Crystals of two elements: volume per atom and Fermi velocity

The table lists the volume per atom and Fermi velocity of 18 crystals of two elements. All values were calculated with PBEsol in Quantum ESPRESSO.

| crystal | volume per atom (Å³) | mean Fermi velocity (×10⁵ m/s) |
|---|---|---|
| SrPb (Cmcm) | 35.296 | 4.5 |
| CrSe (wurtzite) | 23.208 | 3.1 |
| Li2Sn (antifluorite) | 22.524 | 6.6 |
| MgHg (CsCl type) | 20.293 | 14.1 |
| HfNb (P2_1/m) | 19.438 | 3.0 |
| NbHg (Pmma) | 18.427 | 3.3 |
| HfV (WC type) | 17.760 | 2.4 |
| NbMo3 (Cu3Au type) | 16.150 | 3.8 |
| ZnS (rock salt) | 15.766 | 3.7 |
| Al3Cu (P-3m1) | 14.702 | 10.0 |
| NiRu2 (fluorite) | 14.089 | 3.5 |
| CuW (R-3m) | 13.874 | 5.6 |
| RhRu (C2/m) | 13.419 | 4.2 |
| VRu (Imma) | 13.082 | 3.6 |
| Ni2Au (Immm) | 12.623 | 2.2 |
| Cu2Ir (I4/mmm) | 12.357 | 3.7 |
| Mo2N (CdI2 type) | 11.906 | 4.5 |
| ScB2 (P6/mmm) | 9.830 | 6.1 |

In this table, knowing the Fermi velocity of a crystal tells us little about its volume per atom.